Crystals that contain selenium: minimum direct gap and volume per atom

This section reports minimum direct gap and volume per atom of 10 crystals that contain selenium, computed with AM05+U in VASP 6.6.1.

| crystal | minimum direct gap (eV) | volume per atom (Å³) |
|---|---|---|
| Zn2Pb2SeS3 (P3m1) | 1.20 | 26.099 |
| Zn3HgSe2S2 (P3m1) | 0.94 | 22.115 |
| Zn3CdSe2S2 (P3m1) | 1.59 | 21.969 |
| ZnSe (zinc blende) | 1.89 | 21.748 |
| Cd5Te3Se2 (I-4m2) | 0.51 | 32.136 |
| Zn2Cd2SeS3 (P3m1) | 1.44 | 22.561 |
| GaCuSeS (Cc) | 1.17 | 19.978 |
| Zn2Hg2SeS3 (P3m1) | 0.40 | 22.835 |
| CdSe (zinc blende) | 0.56 | 28.544 |
| BeSe (zinc blende) | 4.31 | 17.009 |

Cd5Te3Se2 has the largest volume per atom in this set (32.136 Å³). The smallest value is that of BeSe (17.009 Å³). A larger volume per atom mostly goes with a smaller minimum direct gap in this set. The tendency does not hold for Zn2Pb2SeS3 compared with Zn3HgSe2S2. With a larger volume per atom (26.099 Å³, against 22.115 Å³ for Zn3HgSe2S2), Zn2Pb2SeS3 has a larger minimum direct gap, 1.20 eV against 0.94 eV. A further exception is Zn3CdSe2S2. Its volume per atom is larger than that of GaCuSeS (21.969 Å³ against 19.978 Å³), yet its minimum direct gap is larger (1.59 eV against 1.17 eV).